**Computed formation energy and longitudinal speed of sound for a set of crystals of space group Imma**

Calculations with PBEsol in the unnamed code supply the formation energy and longitudinal speed of sound of the 9 crystals of space group Imma gathered in the following table.

```
crystal     formation energy (eV/atom)  longitudinal speed of sound (km/s)
PtSnTe4                        -0.2114                                2.36
PtSnSe4                        -0.3824                                3.09
TiMoN                          -0.9571                                7.18
MgZnGeS4                       -0.6522                                5.47
ScInN2                         -0.8950                                7.29
PtSnS4                         -0.4576                                3.86
ZnAlGaO4                       -2.2712                                7.65
MgZnSiS4                       -0.7800                                6.07
Y2Cu2SeSO2                     -2.0593                                5.00
```

At the top of the range in formation energy stands PtSnTe4 with -0.2114 eV/atom, while ZnAlGaO4, with -2.2712 eV/atom, sits at the bottom. Crystals with a higher longitudinal speed of sound mostly have a lower formation energy.

Against this tendency, ScInN2 has a higher longitudinal speed of sound than Y2Cu2SeSO2 (7.29 km/s against 5.00 km/s) but a higher formation energy (-0.8950 eV/atom against -2.0593 eV/atom). In the series PtSnS4 -0.4576 eV/atom, PtSnSe4 -0.3824 eV/atom, PtSnTe4 -0.2114 eV/atom, the formation energy increases steadily from one member to the next. Splitting the table, the 3 crystals that contain tin average -0.3505 eV/atom in formation energy, and the rest -1.2691 eV/atom.